Computed bulk modulus, lattice parameter a and transverse speed of sound for crystals with the rock-salt structure

For 11 crystals with the rock-salt structure, the bulk modulus, lattice parameter a and transverse speed of sound have been calculated with MACE-MPA-0+D3(BJ), using MACE 0.3.16. The results are collected in the table below.

\begin{tabular}{lrrr}
\hline
crystal & bulk modulus (GPa) & a (Å) & transverse speed of sound (km/s) \\
\hline
CaO & 112.90 & 4.785 & 4.8 \\
CaS & 60.17 & 5.645 & 3.9 \\
SrO & 91.87 & 5.153 & 3.5 \\
ZnO & 195.46 & 4.302 & 3.3 \\
SrS & 52.93 & 5.988 & 3.1 \\
KF & 31.02 & 5.350 & 2.7 \\
BaS & 45.65 & 6.399 & 2.5 \\
BaO & 68.59 & 5.543 & 2.5 \\
MgTe & 46.57 & 5.878 & 2.3 \\
BaSe & 43.62 & 6.600 & 2.2 \\
CsF & 24.03 & 6.027 & 1.5 \\
\hline
\end{tabular}

The transverse speed of sound ranges from 1.5 km/s for CsF to 4.8 km/s for CaO. In general, the higher the transverse speed of sound, the higher the bulk modulus, with some exceptions.

KF and MgTe form an exception: the higher transverse speed of sound belongs to KF (2.7 km/s, compared with 2.3 km/s), whereas its bulk modulus (31.02 GPa) is lower than that of MgTe (46.57 GPa). For the series CaO 4.8 km/s, SrO 3.5 km/s, BaO 2.5 km/s, which changes one element down a group, the transverse speed of sound diminishes at each step without interruption.